For 11 crystals that contain zirconium I calculated the band gap and effective hole mass with r2SCAN, using VASP. The results are in the table.

| crystal | band gap (eV) | hole mass (mₑ) |
|---|---|---|
| Zr3TiO8 (P4/mmm) | 1.8 | 0.639 |
| ZrSO (P4/nmm) | 1.2 | 0.498 |
| ZrGaAu (half-Heusler) | 0.8 | 0.557 |
| ZrHf2TiO8 (I-42m) | 3.8 | 1.645 |
| ZrHfSn2S8 (C2/m) | 0.7 | 0.734 |
| ZrHfSN2 (Cm) | 1.3 | 0.492 |
| Zr2TeS3 (C2) | 1.5 | 1.310 |
| Na2Zr3Cl8 (R3m) | 0.6 | 2.812 |
| ZrSi3GeSnN8 (R3m) | 1.4 | 0.507 |
| Zr4S5O3 (Pm) | 1.1 | 0.685 |
| PbZrO3 (Amm2) | 3.1 | 0.611 |

The band gap and the effective hole mass do not appear to be related in any clear way here.